For 11 crystals of space group Immm that contain germanium, the band gaps were calculated with PBE, using CP2K. The results are gathered in the table below. These calculations start from structures that had been relaxed with PBEsol, not with the method used for the values themselves. The column with the mean atomic mass is not calculated. Its values follow from the formula of each crystal.

```
crystal     band gap (eV)  mean atomic mass (u)
Si3GeO8             3.683                 23.74
Si6GeSnO16          3.465                 25.66
SiGe3O8             2.256                 31.16
TiGe3O8             1.698                 32.81
ZrTiGe2O8           1.461                 34.36
Ti2GeSnO8           1.482                 34.59
Ge3SnO8             1.188                 38.72
Zr2GeO6             0.819                 39.01
HfGe3O8             1.636                 43.70
Hf2GeO6             0.924                 58.40
ZrNbGe2             0.000                 82.35
```

Crystals with a larger band gap tend to have a lower mean atomic mass. We should not read too much into this tendency. For HfGe3O8 the band gap is 1.636 eV and for ZrTiGe2O8 it is 1.461 eV, so HfGe3O8 has the larger band gap. Its mean atomic mass, however, is higher, at 43.70 u against 34.36 u. On average, the band gap is 3.135 eV for the 3 crystals that contain silicon and 1.151 eV for the rest. The band gap ranges from 0.000 eV for ZrNbGe2 to 3.683 eV for Si3GeO8. Measured band gaps are usually larger than those calculated with PBE. Whether all of these crystals can be made is a question that calculations of this kind leave open, and some of them exist only on paper.